The table lists the change in volume per atom and distance to the site's neighbours of 18 point defects in crystals that contain cobalt, calculated with PBEsol in VASP.

\begin{tabular}{lrrrr}
\hline
crystal & crystal structure & defect & change in volume (\%) & mean distance to neighbours (Å) \\
\hline
YCo4B & P6/mmm & Hf-doped, cell of 36 atoms & -1.283 & 3.0056 \\
Al2CoNi3 & P4mm & Si-doped, cell of 24 atoms & -1.074 & 2.3470 \\
Li6CoCl8 & Fm-3m & Ni-doped, cell of 30 atoms & -1.023 & 2.4168 \\
CoNi2Si6 & P-3m1 & 25\% Fe & -0.272 & 2.3003 \\
Co2Pt3Ir & P-3m1 & 8.33\% Pd & -0.213 & 2.6906 \\
Fe2CoNi & Pmmm & 12.5\% Ru & 0.167 & 2.5046 \\
CoNi2PtSi4 & P2\_1/m & 6.25\% Zn & 0.264 & 2.5614 \\
FeCo & P3m1 & 16.7\% Ni & 0.297 & 2.4633 \\
AlCo & R-3m & Fe-doped, cell of 32 atoms & 0.390 & 2.5819 \\
Co5Pd & R32 & Fe-doped, cell of 24 atoms & 0.415 & 2.5164 \\
Fe6CoPt & P4/mmm & Al-doped, cell of 32 atoms & 0.453 & 2.4898 \\
CoSi2 & fluorite & Mn-doped, cell of 24 atoms & 0.921 & 2.3287 \\
Ti3Co3Si2Ge & P-62m & Al-doped, cell of 27 atoms & 0.924 & 2.5404 \\
Al4CoNiRu2 & R-3m & Mo-doped, cell of 32 atoms & 1.038 & 2.5674 \\
Co4Si3Ge & R3 & Zn-doped, cell of 32 atoms & 1.808 & 2.5914 \\
CoNiSi4 & Pmmn & Ru-doped, cell of 24 atoms & 2.502 & 2.3986 \\
ZrCo2 & cubic Laves & W-doped, cell of 24 atoms & 2.693 & 2.4333 \\
CoSi & P2\_13 & 12.5\% Sb & 10.938 & 2.6731 \\
\hline
\end{tabular}

The largest distance to the site's neighbours in the table was found for Hf-doped YCo4B, at 3.0056 Å, and the smallest for CoNi2Si6 with 25% Fe, at 2.3003 Å. No clear relation between the change in volume per atom and the distance to the site's neighbours was found in this table.